The band gaps of crystals of space group Pm

The following table covers 10 crystals of space group Pm. It shows their calculated band gaps, obtained with r2SCAN+rVV10 in VASP. The structures used here were not relaxed with the same method. They had been relaxed with PBE+D3(BJ) first. Do not count the mean atomic mass among the results. You can work it out from the formula.

```
crystal      mean atomic mass (u)  band gap (eV)
Re2Sn2SeS7                  76.10           0.00
VGaSe2S2                    57.12           0.00
TiMoS4                      45.34           0.00
Re3WSe5S3                  102.79           0.00
TiRe2WTe8                  135.41           0.00
NbBiSe2S2                   87.32           0.23
ScBiSb2Te6                 126.31           0.57
Ga2In2TeSe3                 91.70           0.61
GaSbSe2S                    76.30           0.76
W2Mo2Se5S3                  87.55           0.83
```

Look at the band gap and mean atomic mass columns side by side. No clear trend appears in this set. Look at the 3 crystals that contain rhenium. On average their band gap is 0.00 eV. For all the others it is 0.43 eV.